For 15 crystals of three elements, the minimum direct gaps were calculated with PBE. The calculations were done in FLEUR. The table shows the results. Before these calculations, all structures were relaxed with PBE+D3(BJ). The mean atomic mass depends only on the chemical formula. It is therefore not a calculated property.

```
crystal,structure,mean atomic mass (u),minimum direct gap (eV)
SnSeS,C2/m,76.6,1.007
Sn3Se4S2,R3,81.8,0.867
BiSbS3,R3m,85.4,0.387
MoTeS,P6_3mc,85.2,1.294
MgZnCl4,P2/m,38.6,4.471
LiBiCl4,C2/m,59.6,3.046
SnPbO2,P4/nmm,89.5,1.723
AlCuF4,Cmmm,27.8,0.637
Mo2SeS3,Cm,61.2,1.452
GeSiC2,P-6m2,31.2,1.542
WMoS4,Pm,68.0,1.594
W2Te3Se,P3m1,138.2,0.959
In2SeS,R3m,85.2,0.502
Ga2TeSe,R3m,86.5,0.293
CdHgBr4,P-4m2,105.4,1.700
```

Knowing the mean atomic mass of a crystal in this table does not help much to guess its minimum direct gap. A mean minimum direct gap of 0.847 eV is found for the 6 crystals that contain selenium. The remaining crystals give a mean of 1.822 eV. Of all crystals in the table, MgZnCl4 has the largest minimum direct gap, at 4.471 eV. Ga2TeSe has the smallest minimum direct gap, at 0.293 eV.